# Band gaps of crystals that contain fluorine

Here we look at 17 crystals that contain fluorine. Their band gaps were calculated with PBE in ABINIT and are given in the table. The crystal structures had been relaxed with PBEsol before these calculations. Unlike the other columns, the mean atomic mass is not calculated here but taken from the formula.

```
crystal	band gap (eV)	mean atomic mass (u)
Li2NF (P-6m2)	0.0	11.72
CaF2 (fluorite)	7.5	26.02
Ca3PF3 (Pm-3m)	2.2	29.74
SrCaNF (R3m)	1.9	40.18
YOF (R-3m)	5.1	41.30
KTaF6 (P4_2/mcm)	6.4	41.75
Rb4TiPtF12 (P-3m1)	2.7	45.16
KBiF6 (P4_2/mcm)	3.0	45.26
SrSnF4 (R-3m)	3.5	47.05
Cs2MgH2F2 (I4/mmm)	3.8	47.16
Y3Si2F (P-4m2)	0.0	56.98
Y3SiGeF (Pmm2)	0.0	64.41
SnPbF4 (R-3m)	3.3	66.98
PbF2 (Pnma)	4.3	81.73
PbF2 (fluorite)	4.4	81.73
PbF2 (rutile)	3.7	81.73
BaIF (half-Heusler)	4.8	94.41
```

Sorting by band gap leaves the mean atomic mass without a clear pattern. The mean band gap is 1.7 eV for the 3 crystals that contain yttrium and 3.7 eV for those that do not.